Data set on films that contain aluminium, with ionisation energy and minimum direct gap

This entry records ionisation energy and minimum direct gap of 13 films that contain aluminium. The values were calculated with PBEsol, using VASP.

```
crystal          crystal structure                    film  ionisation energy (eV)  minimum direct gap (eV)
Sc4AlN5(110)                  C2/m                   8.8 Å                   3.277                     0.82
GaAlN2(11-20)                    –  8 Å, Ga at the surface                   5.757                     2.14
AlAgS2(11-20)                 P3m1                  12.2 Å                   5.811                     1.50
Al5As4P(010)                    Cm                   4.0 Å                   5.723                     2.11
AlGa3As2P2(010)                 Cm                   9.8 Å                   5.218                     1.22
AlIn2AsP2(010)                  Cm                   8.2 Å                   5.287                     1.42
AlBN2(11-20)                     –  7 Å, Al at the surface                   5.004                     2.49
Al2AsP(11-20)                  R3m                  13.8 Å                   5.482                     1.18
AlSb(110)              zinc blende                  15.2 Å                   4.846                     1.16
Sc5AlN6(10-10)                P31m                   5.4 Å                   3.067                     0.98
AlH3(010)                     Pnnm                   3.7 Å                   6.126                     3.19
AlGa2Sb2As(100)               Imm2                   8.5 Å                   4.681                     0.47
Al5InP6(010)                    Cm                  17.6 Å                   5.630                     1.50
```

At the top of the range in minimum direct gap stood AlH3(010) with 3.19 eV, and at the bottom AlGa2Sb2As(100) with 0.47 eV. In most pairs of crystals, the one with the higher ionisation energy also had the larger minimum direct gap. The comparison of AlAgS2(11-20) with AlBN2(11-20) ran the other way. With 5.811 eV against 5.004 eV, AlAgS2(11-20) had the higher ionisation energy, yet its minimum direct gap of 1.50 eV was smaller than the 2.49 eV of AlBN2(11-20).